### Elastic constant C44 and elastic constant C12 of crystals of space group P-31m

We calculated the elastic constant C44 and elastic constant C12 of 18 crystals of space group P-31m with MACE-MPA-0, using MACE, and collect the values below.

| crystal | C44 (GPa) | C12 (GPa) |
|---|---|---|
| CaPbSb4O12 | 37.68 | 96 |
| Ta2N | 106.36 | 228 |
| SrCaSb4O12 | 38.07 | 99 |
| CdAs2O6 | 39.43 | 129 |
| NiAuSn2 | 31.83 | 78 |
| Zn2Al7 | 22.73 | 61 |
| Co7Ni2 | 94.71 | 138 |
| Mo2N | 96.62 | 229 |
| SrAs2O6 | 41.43 | 108 |
| Ni2Rh7 | 109.39 | 182 |
| PbAs2O6 | 39.18 | 94 |
| LiGaPb2O6 | 44.90 | 114 |
| Mn2N | 85.53 | 50 |
| HfMo5N6 | 171.51 | 254 |
| LiAlPb2O6 | 50.61 | 116 |
| HgAs2O6 | 16.96 | 140 |
| Ni2Ir7 | 149.04 | 249 |
| BaNb2O6 | 29.86 | 98 |

No crystal in the table exceeds the elastic constant C12 of HfMo5N6, and none falls below that of Mn2N. As the elastic constant C44 grows, the elastic constant C12 tends to grow with it, though not in every case. Mn2N and HgAs2O6 go against this tendency. Mn2N has the higher elastic constant C44 (85.53 GPa against 16.96 GPa), yet its elastic constant C12, 50 GPa, is lower than that of HgAs2O6, 140 GPa. The mean elastic constant C12 is 190 GPa for the 4 crystals that contain nitrogen and 122 GPa for the remaining ones.

Calculations of this kind do not show whether all of these crystals can be made. Some exist only on paper.